## Crystals that contain selenium: volume per atom and band gap

Calculated with PBEsol in Quantum ESPRESSO, the volume per atom and band gap of 7 crystals that contain selenium are summarized in the following table. The column of mean atomic masses follows from the composition alone and required no calculation.

<table>
<tr><th>crystal</th><th>structure</th><th>mean atomic mass (u)</th><th>volume per atom (Å³)</th><th>band gap (eV)</th></tr>
<tr><td>SrAl2B2Se7</td><td>R32</td><td>59.7</td><td>30.6</td><td>1.89</td></tr>
<tr><td>Zn5CdSe6</td><td>P3m1</td><td>76.1</td><td>23.2</td><td>0.85</td></tr>
<tr><td>KPt2Se3</td><td>R-3m</td><td>111.0</td><td>25.1</td><td>0.84</td></tr>
<tr><td>Zn3BeCd3Se7</td><td>R3m</td><td>78.2</td><td>23.9</td><td>0.77</td></tr>
<tr><td>MnHgSeS</td><td>R3m</td><td>91.6</td><td>20.1</td><td>0.00</td></tr>
<tr><td>Mg3CdTe3Se</td><td>P4/mmm</td><td>80.9</td><td>24.9</td><td>0.00</td></tr>
<tr><td>Cd4HgTe3Se2</td><td>R3m</td><td>119.1</td><td>32.0</td><td>0.00</td></tr>
</table>

Zn5CdSe6 and KPt2Se3 have nearly the same band gap (0.85 eV and 0.84 eV) but clearly different mean atomic masses (76.1 u and 111.0 u). Across the table, band gap and mean atomic mass broadly move in opposite directions. For KPt2Se3 and Mg3CdTe3Se, the trend does not hold: the band gap is 0.84 eV for KPt2Se3 and 0.00 eV for Mg3CdTe3Se, whereas the mean atomic mass is 111.0 u and 80.9 u, respectively, so the mean atomic mass of KPt2Se3 is higher. With PBEsol, calculated band gaps usually fall below the measured values.